The table lists formation energy and maximum atomic spin moment for 12 crystals of space group Cmcm, calculated with PBEsol in SIESTA.

```json
[
  {"crystal": "Ti3O5", "formation energy (eV/atom)": -3.1437, "max. spin moment of an atom (μB)": 0.5},
  {"crystal": "NaFeF3", "formation energy (eV/atom)": -2.4585, "max. spin moment of an atom (μB)": 3.7},
  {"crystal": "BaMoO3", "formation energy (eV/atom)": -2.3738, "max. spin moment of an atom (μB)": 1.0},
  {"crystal": "NaNiF3", "formation energy (eV/atom)": -2.3160, "max. spin moment of an atom (μB)": 1.7},
  {"crystal": "NaCoF3", "formation energy (eV/atom)": -2.3034, "max. spin moment of an atom (μB)": 2.7},
  {"crystal": "NbFeO4", "formation energy (eV/atom)": -2.0184, "max. spin moment of an atom (μB)": 4.0},
  {"crystal": "VFeO4", "formation energy (eV/atom)": -1.9639, "max. spin moment of an atom (μB)": 3.9},
  {"crystal": "FePO4", "formation energy (eV/atom)": -1.8021, "max. spin moment of an atom (μB)": 4.0},
  {"crystal": "FeAsO4", "formation energy (eV/atom)": -1.1057, "max. spin moment of an atom (μB)": 3.9},
  {"crystal": "FeCN2", "formation energy (eV/atom)": 0.0619, "max. spin moment of an atom (μB)": 3.1},
  {"crystal": "NiCN2", "formation energy (eV/atom)": 0.1190, "max. spin moment of an atom (μB)": 1.0},
  {"crystal": "FeBi", "formation energy (eV/atom)": 0.4980, "max. spin moment of an atom (μB)": 2.3}
]
```

The formation energy is highest for FeBi, at 0.4980 eV/atom, and lowest for Ti3O5, at -3.1437 eV/atom. The table shows no consistent connection between maximum atomic spin moment and formation energy.